### Properties of point defects in crystals that contain arsenic: defect formation energy, outward shift of the neighbours and maximum shift of a host atom

Calculated values of defect formation energy, outward shift of the neighbours and maximum shift of a host atom are given below for 7 point defects in crystals that contain arsenic. All calculations were performed with PBEsol in the unnamed code.

<table>
<tr><th>crystal</th><th>crystal structure</th><th>defect</th><th>defect formation energy (eV)</th><th>mean outward shift of neighbours (Å)</th><th>max. shift of a host atom (Å)</th></tr>
<tr><td>Ga3In3SbAs5</td><td>P3m1</td><td>As vacancy (site 2 of 5), cell of 47 atoms</td><td>2.543</td><td>−0.33</td><td>0.645</td></tr>
<tr><td>Al2AsP</td><td>P3m1</td><td>As vacancy (site 3 of 3), cell of 47 atoms</td><td>3.677</td><td>−0.24</td><td>0.370</td></tr>
<tr><td>InMo6As</td><td>Pm-3</td><td>As-on-In antisite, cell of 32 atoms</td><td>−0.710</td><td>−0.06</td><td>0.057</td></tr>
<tr><td>Al4Ga3AsP6</td><td>R3m</td><td>Al-on-Ga antisite (next to 1 As and 3 P), cell of 42 atoms</td><td>−0.311</td><td>0.00</td><td>0.005</td></tr>
<tr><td>Cu6Hg3As4S12</td><td>R3</td><td>Hg-on-As antisite (site 2 of 2), cell of 25 atoms</td><td>0.875</td><td>0.30</td><td>0.352</td></tr>
<tr><td>Ca3Ag3SbAs2</td><td>P-62m</td><td>Ca vacancy, cell of 26 atoms</td><td>3.283</td><td>−0.04</td><td>0.213</td></tr>
<tr><td>Cu3AsS4</td><td>P-43m</td><td>Cu vacancy, cell of 31 atoms</td><td>0.886</td><td>−0.06</td><td>0.125</td></tr>
</table>

In general, the defect formation energy is higher where the maximum shift of a host atom is larger. One exception is given by the As vacancy in Ga3In3SbAs5 and the As vacancy in Al2AsP, with values of maximum shift of a host atom of 0.645 Å and 0.370 Å and values of defect formation energy of 2.543 eV and 3.677 eV. Here the crystal with the larger maximum shift of a host atom, the As vacancy in Ga3In3SbAs5, has the lower defect formation energy. Of the listed crystals, the As vacancy in Al2AsP has the highest defect formation energy, at 3.677 eV, and the As-on-In antisite in InMo6As the lowest, at −0.710 eV. Neutral defects are assumed throughout, with energies for atoms exchanged with the pure elements.